Results for point defects in crystals that contain nitrogen: distance to the site's neighbours and change in volume per atom

Each row of the table is one of 9 point defects in crystals that contain nitrogen. The columns give the distance to the site's neighbours and change in volume per atom. All entries were obtained with r2SCAN in VASP.

```
crystal   crystal structure                      defect  mean distance to neighbours (Å)  change in volume (%)
SiN2                   Pa-3  Ge-doped, cell of 24 atoms                            1.970                  2.02
GaB4N5                  R3m                     6.67% C                            1.547                  0.28
Al3AsPN                P3m1  Si-doped, cell of 24 atoms                            2.358                  0.81
ZrTiN2                 P3m1                     5.56% C                            2.131                  0.40
NaNO2                  Imm2   F-doped, cell of 32 atoms                            1.947                  0.79
ScTaN2             P6_3/mmc   C-doped, cell of 32 atoms                            2.208                  0.58
ZrN               rock salt                     6.25% C                            2.281                  0.53
ZrTi2CN2               I4mm   S-doped, cell of 30 atoms                            2.410                  3.96
AlIn2N3                P3m1                    16.7% Ge                            2.890                 10.15
```

The largest distance to the site's neighbours in the table belongs to AlIn2N3 with 16.7% Ge, with 2.890 Å. The smallest belongs to GaB4N5 with 6.67% C, with 1.547 Å. In most pairs of crystals, the one with the larger change in volume per atom also has the larger distance to the site's neighbours. Ge-doped SiN2 does not fit this pattern when set beside ZrN with 6.25% C. Its change in volume per atom is larger, 2.02 % against 0.53 %. Its distance to the site's neighbours is smaller, 1.970 Å against 2.281 Å. A further exception involves F-doped NaNO2 and ZrTiN2 with 5.56% C. The change in volume per atom is 0.79 % for F-doped NaNO2 and 0.40 % for ZrTiN2 with 5.56% C. So F-doped NaNO2 has the larger change in volume per atom. Its distance to the site's neighbours of 1.947 Å is nevertheless smaller than the 2.131 Å of ZrTiN2 with 5.56% C.